The values in this table come from r2SCAN calculations in Quantum ESPRESSO and cover the band gap and effective electron mass of 6 crystals with the cubic perovskite structure that contain fluorine. Before these calculations, we relax all crystal structures with PBEsol.

| crystal | band gap (eV) | electron mass (mₑ) |
|---|---|---|
| KMgF3 | 8.258 | 0.52 |
| CsCaF3 | 8.079 | 0.45 |
| CsMgF3 | 8.033 | 0.44 |
| KZnF3 | 4.859 | 0.46 |
| CsCdF3 | 4.051 | 0.42 |
| CsHgF3 | 1.074 | 0.35 |

The largest band gap belongs to KMgF3 (8.258 eV), the smallest to CsHgF3 (1.074 eV). Ranking the crystals by effective electron mass and by band gap gives broadly similar orders, with a larger effective electron mass usually meaning a larger band gap. The tendency does not hold between KZnF3 and CsCaF3: the effective electron mass is 0.46 mₑ for KZnF3 and 0.45 mₑ for CsCaF3, but the band gap is 4.859 eV for KZnF3 and 8.079 eV for CsCaF3, so KZnF3 has the smaller band gap.